We calculated the change in volume per atom and maximum atomic spin moment of 8 point defects in crystals that contain vanadium with PBEsol in the unnamed code. The table collects the results.

| crystal | crystal structure | defect | change in volume (%) | max. spin moment of an atom (μB) |
|---|---|---|---|---|
| ScVO4 | I4_1/a | In-doped, cell of 24 atoms | 5.5 | 0.53 |
| V3CrO8 | Cmmm | Ta-doped, cell of 24 atoms | 3.0 | 2.05 |
| YVO4 | I4_1/a | Ti-doped, cell of 24 atoms | 0.8 | 0.14 |
| ZrVF6 | Fm-3m | Ti-doped, cell of 32 atoms | 0.6 | 2.07 |
| VRu | CsCl type | Mn-doped, cell of 32 atoms | 0.0 | 3.33 |
| MgVO3 | Cmcm | N-doped, cell of 40 atoms | 0.0 | 0.75 |
| VTl2CS | P-6m2 | N-doped, cell of 35 atoms | −0.2 | 0.86 |
| NbVO4 | Imm2 | 25% N | −3.0 | 0.61 |

Among these crystals, In-doped ScVO4 has the largest change in volume per atom, at 5.5 %, and NbVO4 with 25% N the smallest change in volume per atom, at −3.0 %. Across the table, the maximum atomic spin moment gives no clear indication of the change in volume per atom.